In what follows, 16 films that contain nitrogen are compared by their density of states near the Fermi level and work function, all calculated with PBEsol in SIESTA. All structures had first been relaxed with r2SCAN.

| crystal | crystal structure | film | DOS within 0.2 eV of the Fermi level (states/eV per atom) | work function (eV) |
|---|---|---|---|---|
| TaN(10-10) | P-62m | 16.5 Å | 0.24 | 4.1 |
| VMoN2(11-20) | P-6m2 | 8.4 Å | 0.45 | 4.1 |
| MgReN2(11-20) | P6_3/mmc | 7.2 Å | 0.50 | 3.9 |
| HfTaN2(11-20) | P-6m2 | 9.0 Å | 0.49 | 3.7 |
| TiAlN2(11-20) | R-3m | 8.7 Å | 0.44 | 3.7 |
| Nb2CN(100) | Imm2 | 4.5 Å | 0.75 | 3.7 |
| YSc5N6(010) | Cmmm | 20.4 Å | 0.02 | 3.6 |
| Ti2CN(11-20) | R-3m | 4.5 Å | 0.42 | 3.6 |
| TaMoN(110) | P4/nmm | 8.7 Å | 0.47 | 3.5 |
| TiNb2N3(010) | Cmcm | 22.9 Å | 0.41 | 3.3 |
| TaNb2CN2(110) | I4mm | 8.8 Å | 0.41 | 3.2 |
| Hf2CN(11-20) | R-3m | 8.1 Å | 0.32 | 2.9 |
| HfTiNbN3(11-20) | P3m1 | 9.3 Å | 0.46 | 2.9 |
| Hf4N3(100) | I4/mmm | 9.0 Å | 0.58 | 2.5 |
| Ti2N(101) | rutile | 7.7 Å | 1.11 | 2.5 |
| Ba2N(11-20) | R-3m | 11.8 Å | 0.42 | 0.5 |

Here the density of states near the Fermi level and the work function appear to vary independently of each other. With 1.11 states/eV per atom, Ti2N(101) has the highest density of states near the Fermi level in the table, and YSc5N6(010) has the lowest, at 0.02 states/eV per atom.